**Comparing defect formation energy and gap between filled and empty levels across point defects in crystals that contain aluminium**

The table below lists the defect formation energy and gap between filled and empty levels of 7 point defects in crystals that contain aluminium, and every value in it was calculated with PBEsol in Quantum ESPRESSO.

```
crystal	crystal structure	defect	defect formation energy (eV)	gap between filled and empty levels (eV)
AlGaSbP	P3m1	Sb-on-P antisite, cell of 36 atoms	0.4	0.000
Al2Ga3InP6	R3	Ga-on-P antisite (site 3 of 4), cell of 24 atoms	2.6	0.000
Al2Ga4P3N3	P3m1	P vacancy (site 2 of 3), cell of 35 atoms	1.3	0.000
Al2Ga2AsP3	Pm	As interstitial, cell of 33 atoms	3.7	0.000
Y2Sc2AlN5	R-3m	Sc-on-Y antisite, cell of 30 atoms	-0.6	0.153
Sc2AlIn2N5	R3m	In-on-Al antisite, cell of 40 atoms	2.8	0.931
Al2Ga2InN5	R3m	In-on-Al antisite (site 2 of 2), cell of 30 atoms	2.9	0.942
```

- If we sort the table by defect formation energy, the As interstitial in Al2Ga2AsP3 comes out on top with 3.7 eV, and the Sc-on-Y antisite in Y2Sc2AlN5 sits at the bottom with −0.6 eV.
- Knowing the gap between filled and empty levels of a crystal in this table does not tell us much about its defect formation energy, since the two show no clear relation here.
- If we separate the crystals that contain indium from the others, we find a mean defect formation energy of 2.8 eV for these 3 and 1.2 eV for the remaining ones.

All defects here are neutral, and their energies refer to atoms exchanged with the pure elements.